**Computed distance to the site's neighbours and gap between filled and empty levels for point defects in crystals that contain oxygen**

The table lists the calculated distance to the site's neighbours and gap between filled and empty levels of 15 point defects in crystals that contain oxygen. All values were obtained with r2SCAN+rVV10 in the unnamed code.

```
crystal    crystal structure                      defect  mean distance to neighbours (Å)  gap between filled and empty levels (eV)
MgZnO2                Pmc2_1                      25% Ga                             1.90                                     0.000
HfO2                P4_2/nmc                     6.25% W                             2.02                                     2.014
CaHf2PbO6               Imm2  Ag-doped, cell of 40 atoms                             2.56                                     0.000
TiO2                I4_1/amd   P-doped, cell of 30 atoms                             1.72                                     0.000
Sc2O3                   C2/m  Sn-doped, cell of 30 atoms                             2.09                                     0.000
YGaO3                 P6_3cm  Cd-doped, cell of 30 atoms                             2.18                                     0.362
Ca2Ga2O5                Ima2  Al-doped, cell of 36 atoms                             1.93                                     3.220
LaYO3                    R32  Sr-doped, cell of 30 atoms                             2.52                                     0.000
ZrSiO4              I4_1/amd   H-doped, cell of 36 atoms                             1.48                                     0.585
SrBi2O4                 C2/m   P-doped, cell of 28 atoms                             2.52                                     0.781
HgO                   P3_221  As-doped, cell of 24 atoms                             1.76                                     0.000
MgVO2                   C2/m   Y-doped, cell of 32 atoms                             2.25                                     0.000
LuYGa2O6                Imm2                    8.33% Cl                             2.48                                     0.000
MoO3                    Pnma                    12.5% Li                             2.03                                     0.130
LiTaO3                   R3c  Zn-doped, cell of 40 atoms                             2.06                                     0.451
```

The distance to the site's neighbours ranges from 1.48 Å for H-doped ZrSiO4 to 2.56 Å for Ag-doped CaHf2PbO6. A systematic dependence of the gap between filled and empty levels on the distance to the site's neighbours cannot be identified from these data. Averaged over the 3 crystals that contain yttrium, the distance to the site's neighbours is 2.39 Å. For the other crystals, the average is 2.03 Å.